### Band gaps of crystals of space group P2_1/c that contain oxygen

For 12 crystals of space group P2_1/c that contain oxygen, band gaps were calculated with r2SCAN in VASP, and the table gives the results. Structures come from an earlier relaxation with PBEsol. The mean atomic mass is not a calculated result but follows from the formula. Not all of these crystals are necessarily possible to make, which these calculations cannot show, and some exist only on paper.

| crystal | mean atomic mass (u) | band gap (eV) |
|---|---|---|
| TiRuO4 | 35 | 0.000 |
| VRuO4 | 36 | 0.000 |
| TcO2 | 43 | 0.000 |
| ZnCdSe2O6 | 43 | 3.894 |
| Sr2ZnWO6 | 52 | 3.416 |
| La2ScInO6 | 53 | 4.875 |
| ZrHfO4 | 56 | 4.280 |
| HfNbO4 | 56 | 0.000 |
| Cd3TeO6 | 56 | 1.255 |
| HfMoO4 | 56 | 0.000 |
| HfSnO4 | 60 | 3.242 |
| TaIrO4 | 73 | 0.543 |

Across these crystals, band gap and mean atomic mass appear unrelated.